The table below gives the effective electron mass and static permittivity of 11 crystals that contain silicon, calculated with PBEsol in Quantum ESPRESSO.

```json
[
  {"crystal": "SiO2", "structure": "C222_1", "electron mass (mₑ)": 0.55, "static relative permittivity": 4},
  {"crystal": "SiO2", "structure": "P4_32_12", "electron mass (mₑ)": 0.54, "static relative permittivity": 4},
  {"crystal": "Si3N4", "structure": "P6_3/m", "electron mass (mₑ)": 0.50, "static relative permittivity": 8},
  {"crystal": "SiS2", "structure": "I-42d", "electron mass (mₑ)": 0.50, "static relative permittivity": 8},
  {"crystal": "Na2SiO3", "structure": "Cmc2_1", "electron mass (mₑ)": 0.46, "static relative permittivity": 6},
  {"crystal": "TiSi3C4", "structure": "P-43m", "electron mass (mₑ)": 0.45, "static relative permittivity": 16},
  {"crystal": "MgSiAs2", "structure": "Pna2_1", "electron mass (mₑ)": 0.37, "static relative permittivity": 12},
  {"crystal": "Zn2SiO4", "structure": "I-42d", "electron mass (mₑ)": 0.33, "static relative permittivity": 10},
  {"crystal": "Ge2SiN4", "structure": "I-42d", "electron mass (mₑ)": 0.31, "static relative permittivity": 11},
  {"crystal": "SnSiO4", "structure": "Pmn2_1", "electron mass (mₑ)": 0.30, "static relative permittivity": 13},
  {"crystal": "TaIrSi", "structure": "half-Heusler", "electron mass (mₑ)": 0.24, "static relative permittivity": 25}
]
```

The effective electron masses and static permittivities broadly run in opposite directions: crystals with a larger effective electron mass mostly show a lower static permittivity. One departure from the tendency involves TiSi3C4 and Ge2SiN4. Although TiSi3C4 has the larger effective electron mass of the two, at 0.45 mₑ against 0.31 mₑ, its static permittivity of 16 is higher than the 11 of Ge2SiN4. At 0.55 mₑ, the effective electron mass of SiO2 (C222_1) is the largest in the table. The effective electron mass of TaIrSi, at 0.24 mₑ, is the smallest.